## Defect formation energy and maximum shift of a host atom of nitrogen interstitials

We report here the defect formation energy and maximum shift of a host atom of 9 nitrogen interstitials, as calculated at the SevenNet-0 level in SevenNet.

```json
[
  {"crystal": "YN", "crystal structure": "zinc blende", "defect": "N interstitial, cell of 33 atoms", "defect formation energy (eV)": 4.5, "max. shift of a host atom (Å)": 1.054},
  {"crystal": "NbN", "crystal structure": "NiAs type", "defect": "N interstitial, cell of 37 atoms", "defect formation energy (eV)": 3.9, "max. shift of a host atom (Å)": 0.639},
  {"crystal": "WMo2C3", "crystal structure": "P-6m2", "defect": "N interstitial, cell of 25 atoms", "defect formation energy (eV)": 3.0, "max. shift of a host atom (Å)": 0.532},
  {"crystal": "Ir", "crystal structure": "fcc", "defect": "N interstitial, cell of 28 atoms", "defect formation energy (eV)": 2.1, "max. shift of a host atom (Å)": 0.231},
  {"crystal": "In2Ni3S2", "crystal structure": "R-3m", "defect": "N interstitial, cell of 29 atoms", "defect formation energy (eV)": 2.1, "max. shift of a host atom (Å)": 0.267},
  {"crystal": "Pd", "crystal structure": "fcc", "defect": "N interstitial, cell of 28 atoms", "defect formation energy (eV)": 1.4, "max. shift of a host atom (Å)": 0.091},
  {"crystal": "YB6", "crystal structure": "Pm-3m", "defect": "N interstitial, cell of 29 atoms", "defect formation energy (eV)": 0.1, "max. shift of a host atom (Å)": 0.423},
  {"crystal": "ScBe5", "crystal structure": "P6/mmm", "defect": "N interstitial, cell of 37 atoms", "defect formation energy (eV)": -0.8, "max. shift of a host atom (Å)": 0.319},
  {"crystal": "Ta6O", "crystal structure": "C2/m", "defect": "N interstitial, cell of 29 atoms", "defect formation energy (eV)": -2.7, "max. shift of a host atom (Å)": 0.149}
]
```

Broadly speaking, the maximum shift of a host atom follows the defect formation energy: where one is higher, the other is usually larger. This tendency is not without exceptions. The N interstitial in Ir has a higher defect formation energy than the N interstitial in YB6 (2.1 eV against 0.1 eV), yet its maximum shift of a host atom is smaller (0.231 Å against 0.423 Å). The largest maximum shift of a host atom in the table is that of the N interstitial in YN (1.054 Å), and the smallest is that of the N interstitial in Pd (0.091 Å). In each case the defect carries no charge, and the energy is referenced to exchange of atoms with the pure elements.